Point defects in crystals that contain indium, calculated maximum gap near the Fermi level and distance to the site's neighbours

The table below holds maximum gap near the Fermi level and distance to the site's neighbours for 14 point defects in crystals that contain indium. All values were calculated with PBE using the unnamed plane-wave code.

```
crystal	crystal structure	defect	max. gap near the Fermi level (eV)	mean distance to neighbours (Å)
AlGaIn2O6	R3	Zr-doped, cell of 40 atoms	1.832	2.104
GaInN2	R-3m	Ge-doped, cell of 28 atoms	0.389	2.111
ScAl2InO6	R3	Hf-doped, cell of 40 atoms	3.020	2.126
Sc3InN4	C2/m	Al-doped, cell of 48 atoms	0.782	2.180
Sc4AlInN6	C2/m	Zr-doped, cell of 24 atoms	0.829	2.229
Sc5InN6	P2/m	C-doped, cell of 24 atoms	0.323	2.286
ScGaIn2O6	R3	Pb-doped, cell of 40 atoms	1.178	2.324
CuInS2	P6_3/mmc	Cd-doped, cell of 32 atoms	0.497	2.332
ScAlIn2N4	P2/m	Cd-doped, −1% biaxial strain in the (001) plane, cell of 32 atoms	0.713	2.335
Sc4In3N7	C2/m	8.33% Pb	0.907	2.429
Ga3InSe4	–	Ge-doped, sheet, cell of 32 atoms	1.381	2.536
Sc2GaInN4	P3m1	Se-doped, cell of 32 atoms	0.948	2.572
InP	wurtzite	Cd-doped, cell of 36 atoms	0.502	2.575
AlInP2	R3m	12.5% Te	0.648	2.746
```

In this set, maximum gap near the Fermi level does not follow distance to the site's neighbours in any clear way. Crystals that contain oxygen: 3, mean maximum gap near the Fermi level 2.010 eV. All others: mean 0.720 eV. Similar distance to the site's neighbours, different maximum gap near the Fermi level: Zr-doped AlGaIn2O6 (2.104 Å, 1.832 eV) and Ge-doped GaInN2 (2.111 Å, 0.389 eV). Hf-doped ScAl2InO6 has the largest maximum gap near the Fermi level in the table, 3.020 eV. C-doped Sc5InN6 has the smallest, 0.323 eV.